## Ionisation energy, electron affinity and minimum direct gap of films with (11-20) faces that contain phosphorus

For 16 films with (11-20) faces that contain phosphorus, the ionisation energy, electron affinity and minimum direct gap were calculated with LDA using CP2K 2026.2. The results are collected in the following table. Structural relaxation had been performed separately, with PBEsol, before the values reported here were computed.

```
crystal            crystal structure    film  ionisation energy (eV)  electron affinity (eV)  minimum direct gap (eV)
AlInAsP(11-20)                   R3m   6.1 Å                    5.45                     5.0                      0.5
GaInSbP(11-20)                  P3m1   6.3 Å                    5.24                     4.6                      1.0
AlGa3As3P(11-20)                 R3m   9.9 Å                    5.18                     4.4                      1.1
Al2InAsP2(11-20)                P3m1   8.0 Å                    5.59                     4.3                      1.5
AlGaPN(11-20)                   P3m1   7.0 Å                    5.41                     4.2                      1.2
AlInP2(11-20)                   P3m1  18.0 Å                    5.41                     4.2                      1.5
B2PN(11-20)                     P3m1   7.2 Å                    5.14                     4.2                      1.1
AlIn4Sb2P3(11-20)                R3m   8.6 Å                    5.14                     4.1                      1.0
Al2PN(11-20)                    P3m1   8.6 Å                    5.14                     4.1                      1.0
In2PN(11-20)                    P3m1   3.8 Å                    5.60                     4.0                      1.7
Al4AsP3(11-20)                   R3m   3.9 Å                    6.09                     3.9                      2.2
Al3AsP2(11-20)                  P3m1   3.9 Å                    6.05                     3.9                      2.2
Ga5As2P3(11-20)                  R3m   3.9 Å                    5.52                     3.9                      1.9
AlGa2As2P(11-20)                P3m1   4.0 Å                    5.56                     3.8                      1.9
Ga5As4P(11-20)                   R3m   4.0 Å                    5.34                     3.8                      1.8
AlGa4P2N3(11-20)                 R3m   3.4 Å                    5.93                     3.6                      2.4
```

The crystals AlGa4P2N3(11-20) and AlInAsP(11-20) mark the two ends of the range in minimum direct gap, with 2.4 eV and 0.5 eV, respectively. Crystals with a larger electron affinity tend to have a smaller minimum direct gap, although the relation is not strict. A counterexample is provided by Al2InAsP2(11-20) and AlIn4Sb2P3(11-20). The former has the larger electron affinity, 4.3 eV as opposed to 4.1 eV, but the larger minimum direct gap, 1.5 eV as opposed to 1.0 eV. AlGa3As3P(11-20) and Al2PN(11-20) also depart from the tendency. The electron affinity of AlGa3As3P(11-20) is larger (4.4 eV compared with 4.1 eV), but its minimum direct gap is larger, at 1.1 eV against 1.0 eV for Al2PN(11-20). Taken as a group, the 6 crystals that contain indium have a mean minimum direct gap of 1.2 eV, against 1.7 eV for the rest of the table.